Crystals that contain gold: calculated elastic constant C33, elastic constant C44, density and maximum zone-centre phonon frequency without LO shift

The table gives the elastic constant C33, elastic constant C44, density and maximum zone-centre phonon frequency without LO shift calculated for 17 crystals that contain gold. The calculations were performed with UPET 0.3.1 at the PET-MAD-S 1.6 level.

\begin{tabular}{lrrrrr}
\hline
crystal & structure & C33 (GPa) & C44 (GPa) & density (g/cm³) & max. phonon at Γ, no LO shift (cm⁻¹) \\
\hline
AlAuSe2 & P3m1 & 57.95 & 0 & 6.2 & 378.5 \\
Cs2AuF4 & I4/mmm & 68.33 & 7 & 5.8 & 401.4 \\
ScAuSe2 & P3m1 & 24.36 & 8 & 6.4 & 293.2 \\
In3Au7Sn2Bi3 & P3m1 & 64.11 & 8 & 11.7 & 141.2 \\
Cs2AuAsCl6 & P4/mmm & 30.23 & 9 & 4.3 & 247.4 \\
InAgAu3 & P3m1 & 132.79 & 10 & 13.1 & 145.5 \\
TlAuTe2 & I-4m2 & 48.77 & 13 & 8.8 & 130.4 \\
In4Au3P7 & R3m & 118.23 & 13 & 6.4 & 329.1 \\
AuPdSnBi & P3m1 & 122.72 & 17 & 11.4 & 173.5 \\
SrZnAu5 & I-4m2 & 166.47 & 17 & 13.7 & 170.9 \\
AlAuSn2 & P-3m1 & 112.72 & 22 & 8.3 & 285.9 \\
MgAl2AgAu2 & P-3m1 & 110.90 & 23 & 9.5 & 264.3 \\
CuAu2Sn3 & P-3m1 & 148.22 & 24 & 10.5 & 205.7 \\
InCuAg2Au & R3m & 148.22 & 31 & 11.2 & 189.7 \\
Cu3AuSn4 & P-3m1 & 155.56 & 36 & 9.1 & 224.1 \\
ScAuC & P6\_3mc & 155.76 & 58 & 9.3 & 460.9 \\
Ti2CuAuSi4 & P-4m2 & 156.96 & 85 & 6.7 & 340.9 \\
\hline
\end{tabular}

Crystals with a higher maximum zone-centre phonon frequency without LO shift tend to have a lower density. A deviation is observed for ScAuC compared with Cs2AuAsCl6. Its maximum zone-centre phonon frequency without LO shift is higher (460.9 cm⁻¹ against 247.4 cm⁻¹), but its density (9.3 g/cm³) is higher than that of Cs2AuAsCl6 (4.3 g/cm³). The trend is not followed by InCuAg2Au and TlAuTe2 either. With 189.7 cm⁻¹, InCuAg2Au has the higher maximum zone-centre phonon frequency without LO shift of the two (compared with 130.4 cm⁻¹ for TlAuTe2), but its density of 11.2 g/cm³ is higher than that of TlAuTe2, 8.8 g/cm³. Of all entries, ScAuC shows the highest maximum zone-centre phonon frequency without LO shift (460.9 cm⁻¹) and TlAuTe2 the lowest (130.4 cm⁻¹).